This data set contains 6 crystals of space group Cmme that contain selenium. For each, VASP with PBEsol provides the calculated band gap, lattice parameter c and density.

```
crystal   band gap (eV)    c (Å)  density (g/cm³)
SnBi2Se4          0.000   8.2780            7.105
Li3AgSe2          1.111   8.3746            3.175
Li3InSe2          0.000  10.0087            2.787
Li3AuSe2          1.309   9.5052            4.207
NaLi3Se2          1.592   9.7017            1.961
CdSnSe            0.000   8.6217            6.849
```

The table's highest density belongs to SnBi2Se4 (7.105 g/cm³), its lowest to NaLi3Se2 (1.961 g/cm³). The lattice parameter c and the density tend to move in opposite directions: a larger lattice parameter c usually comes with a lower density. Compare Li3InSe2 with NaLi3Se2: Li3InSe2 has a larger lattice parameter c (10.0087 Å against 9.7017 Å), and still its density is higher (2.787 g/cm³ against 1.961 g/cm³).